A table of calculated lattice parameter a and density for crystals of space group C222 that contain phosphorus

Calculations with GFN1-xTB in tblite 0.8.0 gave the lattice parameter a and density for 8 crystals of space group C222 that contain phosphorus, which are tabulated below. Unlike the other columns, the mean atomic mass was derived from the formula rather than calculated.

| crystal | a (Å) | mean atomic mass (u) | density (g/cm³) |
|---|---|---|---|
| In3As2P | 6.039 | 87.5 | 5.28 |
| In6P5N | 5.854 | 71.5 | 4.76 |
| AlGa2In3P6 | 5.757 | 58.1 | 4.03 |
| AlGaInP3 | 5.705 | 50.7 | 3.64 |
| Ga3AsP2 | 5.684 | 57.7 | 4.18 |
| Al4GaInP6 | 5.649 | 39.9 | 2.96 |
| Al5InP6 | 5.630 | 36.3 | 2.70 |
| Al6P5N | 5.434 | 27.6 | 2.30 |

- The lattice parameter a ranged from 5.434 Å for Al6P5N to 6.039 Å for In3As2P.
- In general, a higher mean atomic mass went together with a larger lattice parameter a, although not in every case.
- Against this tendency, the mean atomic mass of Ga3AsP2 (57.7 u) exceeded that of AlGaInP3 (50.7 u), while the lattice parameter a of Ga3AsP2, at 5.684 Å, was smaller than that of AlGaInP3, at 5.705 Å.
- The mean lattice parameter a was 5.635 Å among the 5 crystals that contain aluminium and 5.859 Å among the others.